Calculated surface energy and mean nearest-neighbour distance of films with (001) faces that contain palladium

The data set covers 6 films with (001) faces that contain palladium. For each of them the surface energy and mean nearest-neighbour distance were calculated in UPET with PET-OMat-S, and the results are listed in the table.

```
crystal      crystal structure    film  surface energy (J/m²)  mean nearest-neighbour distance (Å)
Pd4Se(001)             P-42_1c   5.6 Å                  0.899                                2.413
Ni2Pd(001)                C2/c  10.5 Å                  1.646                                2.526
PdSbSe(001)              P2_13  12.6 Å                  0.384                                2.627
PdSn4(001)                Ccce   9.6 Å                  0.562                                2.721
Pd2Pt(001)              I4/mmm  11.9 Å                  1.579                                2.771
Pd(001)                    fcc   9.8 Å                  1.476                                2.775
```

The surface energy is highest for Ni2Pd(001), with 1.646 J/m², and lowest for PdSbSe(001), with 0.384 J/m². No clear trend connects the surface energy with the mean nearest-neighbour distance here.